Table of maximum atomic spin moment and gap between filled and empty levels for point defects in crystals that contain carbon

The table lists maximum atomic spin moment and gap between filled and empty levels for 10 point defects in crystals that contain carbon. All values are calculated with PBE in VASP 6.6.1.

| crystal | crystal structure | defect | max. spin moment of an atom (μB) | gap between filled and empty levels (eV) |
|---|---|---|---|---|
| SiC | R3m | C vacancy, −1% biaxial strain in the (111) plane, cell of 53 atoms | 0.16 | 0.00 |
| Rb2PdC2 | P-3m1 | B-doped, −0.75% biaxial strain in the (0001) plane, cell of 30 atoms | 0.25 | 0.00 |
| Na2ScPCO7 | P2_1/m | Ge-doped, cell of 48 atoms | 0.10 | 0.00 |
| HfSiC2 | R3m | 7.14% P, +2.25% biaxial strain in the (0001) plane | 0.07 | 0.00 |
| ZrSiC2 | P3m1 | La-doped, cell of 32 atoms | 0.30 | 0.06 |
| SiSnC2 | P3m1 | 11.1% Bi | 0.24 | 0.12 |
| MgCO3 | R-3c | 12.5% B | 0.21 | 0.17 |
| CaH2CClO3 | C2/m | Se-doped, cell of 32 atoms | 0.49 | 0.36 |
| MgC2 | I4/mmm | B-doped, cell of 24 atoms | 0.32 | 0.41 |
| ZnCO3 | R-3c | Sb-doped, cell of 30 atoms | 0.38 | 0.71 |

On the whole, the larger the gap between filled and empty levels, the larger the maximum atomic spin moment. Against the trend, MgCO3 with 12.5% B has a larger gap between filled and empty levels than B-doped Rb2PdC2, 0.17 eV against 0.00 eV, while its maximum atomic spin moment of 0.21 μB is smaller than the 0.25 μB of B-doped Rb2PdC2.